## Crystals of space group P3m1 compared by formation energy, mean nearest-neighbour distance, Young's modulus and elastic constant C11

The table lists the formation energy, mean nearest-neighbour distance, Young's modulus and elastic constant C11 of 12 crystals of space group P3m1, calculated with rev-vdW-DF2 in VASP.

| crystal | formation energy (eV/atom) | mean nearest-neighbour distance (Å) | Young's modulus (GPa) | C11 (GPa) |
|---|---|---|---|---|
| Ag2PbBiI | −0.040 | 2.947 | 15 | 43.1 |
| CdPb2Br6 | −1.105 | 2.974 | 18 | 30.9 |
| HgGeSe | −0.116 | 2.781 | 19 | 36.6 |
| Al2TeSe | −0.526 | 2.566 | 41 | 78.0 |
| AlGePS | −0.521 | 2.342 | 57 | 127.2 |
| Hf2Se3S | −1.442 | 2.630 | 62 | 125.2 |
| TiSeS | −1.319 | 2.461 | 66 | 121.2 |
| NbPtSe2S2 | −0.687 | 2.490 | 71 | 144.1 |
| WSeS | −0.749 | 2.473 | 74 | 167.1 |
| NbWSe2S2 | −0.885 | 2.493 | 81 | 184.6 |
| ZrSO | −2.536 | 2.274 | 84 | 244.8 |
| W3MoTe3Se5 | −0.378 | 2.611 | 84 | 166.8 |

For most crystals, the higher the elastic constant C11, the higher the Young's modulus. AlGePS and TiSeS go against this. AlGePS has the higher elastic constant C11 (127.2 GPa against 121.2 GPa), yet its Young's modulus, 57 GPa, is lower than that of TiSeS, 66 GPa. The 7 crystals that contain sulfur have a mean Young's modulus of 71 GPa, the others one of 35 GPa.